Using VASP 6.6.1, we computed the formation energy and mean nearest-neighbour distance of 14 crystals of space group Pm at the PBEsol level. The results are listed in the table.

| crystal | formation energy (eV/atom) | mean nearest-neighbour distance (Å) |
|---|---|---|
| ZrSi3O8 | −2.85 | 1.693 |
| HfSi4GeN8 | −1.04 | 1.763 |
| Ga3AlN4 | −0.85 | 1.922 |
| Sc3Ga2In2AsN8 | −0.66 | 2.028 |
| Al3Ga5In2N10 | −0.41 | 2.107 |
| Si2Ge3SnP8 | 0.13 | 2.296 |
| NiPt2RuSi4 | −0.69 | 2.381 |
| Ti2PdWSi4 | −0.45 | 2.430 |
| HfTiNb4Mn2P4 | −0.90 | 2.449 |
| Al10Sb5As2P3 | −0.26 | 2.476 |
| ZrTa2IrSi4 | −0.52 | 2.495 |
| Ti3Al5Co4 | −0.38 | 2.511 |
| Al3In3Sb5As | −0.11 | 2.656 |
| Hg2Pb2Te3Se | −0.22 | 2.840 |

The largest mean nearest-neighbour distance in the table belongs to Hg2Pb2Te3Se (2.840 Å) and the smallest mean nearest-neighbour distance to ZrSi3O8 (1.693 Å). The mean nearest-neighbour distance and the formation energy are positively correlated: where the mean nearest-neighbour distance is larger, the formation energy is usually higher too.

Comparing ZrTa2IrSi4 and Si2Ge3SnP8 shows a deviation from this behaviour, since ZrTa2IrSi4 combines a larger mean nearest-neighbour distance (2.495 Å against 2.296 Å) with a formation energy that is lower (−0.52 eV/atom against 0.13 eV/atom). The same kind of exception also holds for HfTiNb4Mn2P4 and Al3Ga5In2N10, where the mean nearest-neighbour distance of HfTiNb4Mn2P4 (2.449 Å) is larger than that of Al3Ga5In2N10 (2.107 Å), although the formation energy of HfTiNb4Mn2P4 (−0.90 eV/atom) is lower than the −0.41 eV/atom of Al3Ga5In2N10.